Table of calculated maximum atomic spin moments for crystals of space group P-3m1

Listed below are the maximum atomic spin moments of 7 crystals of space group P-3m1, as calculated with r2SCAN using VASP 6.6.1. Prior to these calculations, all structures had been relaxed with PBE+U. The mean atomic mass is not a calculated quantity. It follows directly from the chemical formula.

| crystal | mean atomic mass (u) | max. spin moment of an atom (μB) |
|---|---|---|
| Ba2VInO6 | 53.64 | 0.00 |
| Sr5V3Ni2O15 | 37.93 | 1.35 |
| KNiMo2O8 | 34.81 | 1.98 |
| Sr5V3Co2O14 | 38.87 | 2.47 |
| Sr3V2CoO9 | 37.84 | 2.69 |
| VFe2F9 | 27.80 | 4.22 |
| V2MnCu6F18 | 32.59 | 4.61 |

In general, a higher mean atomic mass is accompanied by a smaller maximum atomic spin moment. This trend is not followed by Sr5V3Co2O14 and Sr5V3Ni2O15. For Sr5V3Co2O14, the mean atomic mass is 38.87 u and the maximum atomic spin moment is 2.47 μB, while for Sr5V3Ni2O15 they are 37.93 u and 1.35 μB. Thus the mean atomic mass of Sr5V3Co2O14 is higher, but its maximum atomic spin moment is larger. With 4.61 μB, V2MnCu6F18 has the largest maximum atomic spin moment of all crystals in the table, whereas the maximum atomic spin moment of Ba2VInO6 is smallest, at 0.00 μB.